# Crystals that contain oxygen, calculated band gap and mean nearest-neighbour distance

For 8 crystals that contain oxygen, the band gap and mean nearest-neighbour distance were calculated with LDA using VASP 6.6.1. The results are given below. The mean atomic mass is not a calculated result but follows from the formula.

\begin{tabular}{lrrr}
\hline
crystal & band gap (eV) & mean nearest-neighbour distance (Å) & mean atomic mass (u) \\
\hline
TiZnTeO6 (Cm) & 1.632 & 1.86 & 37.4 \\
Hf3SiO8 (Pmm2) & 2.720 & 1.89 & 57.6 \\
SiSnPb2O8 (Immm) & 0.000 & 1.91 & 57.4 \\
ScAlMgO4 (R3m) & 4.444 & 1.91 & 22.9 \\
LiTa2AgO6 (R3) & 2.075 & 1.98 & 57.3 \\
AgO (P2\_1/c) & 0.000 & 2.02 & 61.9 \\
Ba2HfO4 (I4/mmm) & 3.249 & 2.22 & 73.9 \\
Rb2Sn2O3 (R-3m) & 0.755 & 2.31 & 65.2 \\
\hline
\end{tabular}

Rb2Sn2O3 shows the largest mean nearest-neighbour distance, 2.31 Å, while TiZnTeO6 shows the smallest mean nearest-neighbour distance, 1.86 Å. Crystals with a larger mean nearest-neighbour distance tend to have a higher mean atomic mass. The tendency does not hold for LiTa2AgO6 and Hf3SiO8. Although LiTa2AgO6 has the larger mean nearest-neighbour distance, 1.98 Å compared with 1.89 Å, its mean atomic mass of 57.3 u is lower than the 57.6 u of Hf3SiO8.